## The density, volume per atom and elastic constant C12 of crystals of space group I4/mmm

For 12 crystals of space group I4/mmm we list here the density, volume per atom and elastic constant C12, which were obtained from calculations with LDA, carried out in SIESTA.

| crystal | density (g/cm³) | volume per atom (Å³) | C12 (GPa) |
|---|---|---|---|
| Ba4Bi2O | 6.69 | 34.859 | 25.0 |
| Ba4Sb2O | 5.65 | 33.963 | 26.0 |
| SnPb2TeSe2 | 7.81 | 28.999 | 59.3 |
| Sn | 7.52 | 26.209 | 53.3 |
| In | 7.59 | 25.130 | 44.4 |
| Bi2SeO2 | 9.67 | 18.164 | 86.2 |
| Ga | 6.67 | 17.368 | 48.1 |
| Li3BrCl2 | 2.83 | 16.766 | 21.0 |
| TaAl3 | 7.18 | 15.138 | 107.1 |
| VAl3 | 3.90 | 14.032 | 103.4 |
| HfH2 | 12.06 | 8.287 | 117.9 |
| TiH2 | 4.06 | 6.807 | 125.8 |

The highest elastic constant C12 in the table belongs to TiH2 and the lowest to Li3BrCl2, the two values being 125.8 GPa and 21.0 GPa. Comparing the elastic constant C12 with the volume per atom, one finds that a higher elastic constant C12 goes with a smaller volume per atom in most of the table. A departure from this tendency is seen for SnPb2TeSe2 and Li3BrCl2. Of the two, SnPb2TeSe2 has the higher elastic constant C12, 59.3 GPa compared with 21.0 GPa, whereas its volume per atom, 28.999 Å³, is larger than the 16.766 Å³ of Li3BrCl2.